### Computed net spin moment per atom and density of states near the Fermi level of selected crystals of space group P-3m1

Listed are 11 crystals of space group P-3m1 together with their net spin moment per atom and density of states near the Fermi level. The values were calculated in SIESTA with PBEsol. The calculations start from structures that had already been relaxed at the PBE level. While the other quantities are calculated, the mean atomic mass is fixed by the chemical formula.

| crystal | net moment per atom (μB) | DOS within 0.2 eV of the Fermi level (states/eV per atom) | mean atomic mass (u) |
|---|---|---|---|
| Cs2MnCuI6 | 0.40 | 0.5 | 114.57 |
| NiCu3Pt2 | 0.15 | 0.8 | 106.58 |
| Hf4Cr2BN | 0.57 | 0.9 | 105.35 |
| NbMnSb2 | 0.88 | 0.6 | 97.84 |
| Fe5Pt | 2.29 | 1.0 | 79.05 |
| Cs2MnAuCl6 | 0.43 | 0.6 | 73.04 |
| Fe5Pd | 2.29 | 1.0 | 64.27 |
| Fe5Ni | 2.27 | 1.0 | 56.32 |
| Fe2Si | 0.69 | 0.6 | 46.59 |
| Nb2VCN2 | 0.12 | 0.6 | 46.13 |
| ZnCu2SiO4 | 0.00 | 0.4 | 35.57 |

The density of states near the Fermi level and the net spin moment per atom tend to increase together: where the density of states near the Fermi level is higher, the net spin moment per atom is mostly larger too. An exception is NiCu3Pt2 compared with NbMnSb2: its density of states near the Fermi level is higher, 0.8 states/eV per atom against 0.6 states/eV per atom, yet its net spin moment per atom, 0.15 μB, is smaller than the 0.88 μB of NbMnSb2. The 4 crystals that contain iron have a mean net spin moment per atom of 1.89 μB, against 0.36 μB for the remaining entries.